### Computed refractive index at 589 nm and minimum direct gap of selected crystals that contain fluorine

VASP 6.6.1 calculations at the r2SCAN level gave the refractive index at 589 nm and minimum direct gap of 9 crystals that contain fluorine shown in the table.

```
crystal                    refractive index at 589 nm  minimum direct gap (eV)
CaF2 (fluorite)                                 1.478                    8.240
KCdF3 (cubic perovskite)                        1.471                    5.588
RbCdF3 (cubic perovskite)                       1.511                    5.514
NaCdF3 (cubic perovskite)                       1.422                    5.236
CaHF (P4/nmm)                                   1.716                    3.104
NbTlF8 (Amm2)                                   1.775                    2.882
TiSnF6 (Fm-3m)                                  1.719                    2.735
TlSbF8 (Amm2)                                   1.689                    2.182
Sc2In2As3F3 (C2)                                3.542                    0.593
```

- A larger minimum direct gap usually goes together with a lower refractive index at 589 nm in this table.
- This does not hold for CaF2 and NaCdF3: CaF2 has the larger minimum direct gap of the two, 8.240 eV compared with 5.236 eV, while its refractive index at 589 nm of 1.478 is higher than the 1.422 of NaCdF3.
- NbTlF8 and TlSbF8 also deviate from the trend: NbTlF8 has the larger minimum direct gap (2.882 eV against 2.182 eV), but its refractive index at 589 nm is higher (1.775 against 1.689).
- The highest refractive index at 589 nm in the table is that of Sc2In2As3F3, 3.542, and the lowest is that of NaCdF3, 1.422.